For this table we took 13 crystals that contain sulfur and ran PBEsol calculations in VASP to get their mean nearest-neighbour distance and density. Unlike the other columns, the mean atomic mass needed no calculation, since the formula fixed it.

| crystal | structure | mean atomic mass (u) | mean nearest-neighbour distance (Å) | density (g/cm³) |
|---|---|---|---|---|
| CsHSO4 | P2_1/c | 32.85 | 1.5700 | 3.373 |
| Mg5Se4S | Immm | 46.95 | 2.6724 | 3.970 |
| BaSrTi2S6 | P-6m2 | 51.30 | 2.5837 | 3.979 |
| ZrTiSe2S2 | Cmmm | 60.19 | 2.4841 | 4.505 |
| Ag3AsS4 | I-42m | 65.85 | 2.3263 | 4.999 |
| ZnCd5Se3S3 | P3m1 | 80.04 | 2.5157 | 5.215 |
| Zn2PbSeS2 | I-4m2 | 80.18 | 2.4457 | 5.395 |
| Cd4Te2SeS | I-42m | 101.98 | 2.6292 | 5.613 |
| Sn2TeS | C2/m | 99.27 | 2.8529 | 6.048 |
| Ag2HgSnSe2S2 | Cm | 94.64 | 2.4998 | 6.142 |
| Ni4Sb3S5 | R3 | 63.36 | 2.3083 | 6.492 |
| Zr2SO | P-6m2 | 57.63 | 2.4339 | 6.563 |
| HgSnTeS | P4/mmm | 119.74 | 2.8813 | 7.734 |

There was a rough trend: a higher mean atomic mass tended to come with a higher density. One exception was Zn2PbSeS2 against Zr2SO. Zn2PbSeS2 had the higher mean atomic mass (80.18 u against 57.63 u), yet its density was lower, 5.395 g/cm³ against 6.563 g/cm³. The lower density of Zn2PbSeS2 compared with Zr2SO came entirely from volume. Its atoms took up 24.677 Å³ each, against 14.580 Å³ for Zr2SO, which outweighed their greater mass. Looking down the density column, HgSnTeS came out on top with 7.734 g/cm³, while CsHSO4 was at the other end with 3.373 g/cm³. We grouped together the 3 crystals that contain tin. Their density averaged 6.641 g/cm³, while the other crystals averaged 5.010 g/cm³.

We should keep in mind that calculations of this kind do not settle whether all of these crystals can be made. Some are known only on paper.